The elastic constant C12, elastic constant C33, formation energy and band gap of 6 crystals that contain gallium are given in the table. All of them were obtained from calculations with r2SCAN+D3(BJ) in VASP.

| crystal | C12 (GPa) | C33 (GPa) | formation energy (eV/atom) | band gap (eV) |
|---|---|---|---|---|
| GaInTe2 (P-6m2) | 18.2 | 27.5 | -0.4179 | 0.6 |
| Ga4TeSeS2 (P3m1) | 27.7 | 34.4 | -0.6295 | 0.8 |
| GaInS2 (P-6m2) | 29.1 | 43.2 | -0.7573 | 1.6 |
| Al3GaSb2P2 (P-4m2) | 29.5 | 106.6 | -0.3981 | 1.0 |
| Ga2SbAs (P-4m2) | 23.2 | 112.4 | -0.2875 | 0.3 |
| GaN (wurtzite) | 136.9 | 382.5 | -0.7274 | 2.4 |

There is a tendency for a larger band gap to go with a higher elastic constant C12. It is a tendency, not a strict rule. The tendency does not hold for GaInTe2 and Ga2SbAs. Although GaInTe2 has a larger band gap (0.6 eV against 0.3 eV), its elastic constant C12 (18.2 GPa) is lower than that of Ga2SbAs (23.2 GPa). The elastic constant C12 is highest for GaN (136.9 GPa) and lowest for GaInTe2 (18.2 GPa).